**Calculated formation energy and mean nearest-neighbour distance: crystals that contain tellurium**

The formation energy and mean nearest-neighbour distance in the following table are calculated values. They were obtained with PBE in GPAW for 13 crystals that contain tellurium. The column with the mean atomic mass was not calculated in the simulations but taken from the formula of each crystal.

| crystal | formation energy (eV/atom) | mean atomic mass (u) | mean nearest-neighbour distance (Å) |
|---|---|---|---|
| Sr2PtTeO6 (I4/m) | -1.6334 | 59.4 | 2.1839 |
| Ge2BiSb3Te8 (Cm) | 0.0004 | 124.3 | 2.9829 |
| Pt3Pb2TeS (R3m) | -0.2823 | 165.6 | 2.5642 |
| ZnSnTeC (I2_12_12_1) | 0.4469 | 80.9 | 2.3000 |
| GeTe (Pnma) | -0.0808 | 100.1 | 2.8793 |
| CoPd3Te2SeS (P3m1) | -0.1997 | 93.1 | 2.6121 |
| Cd2SnTe3 (I4/mmm) | -0.2820 | 121.1 | 3.0628 |
| Sn4Te3S5 (R3m) | -0.2479 | 84.8 | 2.7008 |
| AlAuTeS (R3m) | -0.3530 | 95.9 | 2.4096 |
| Li6TeC (P-6m2) | -0.1185 | 22.7 | 2.2528 |
| Mg2Cd3Te4Se (Cm) | -0.6726 | 97.5 | 2.7582 |
| Ni2TeS (P-6m2) | -0.1542 | 69.3 | 2.5016 |
| Ga2GeTe4 (I-4m2) | -0.0735 | 103.2 | 2.8251 |

As a tendency, a crystal with a higher mean atomic mass also has a larger mean nearest-neighbour distance. Pt3Pb2TeS and GeTe go against this tendency. The mean atomic mass is 165.6 u for Pt3Pb2TeS and 100.1 u for GeTe, so it is higher for Pt3Pb2TeS, but the mean nearest-neighbour distance of Pt3Pb2TeS is smaller: 2.5642 Å compared with 2.8793 Å. The largest mean nearest-neighbour distance in the table belongs to Cd2SnTe3 and the smallest mean nearest-neighbour distance to Sr2PtTeO6.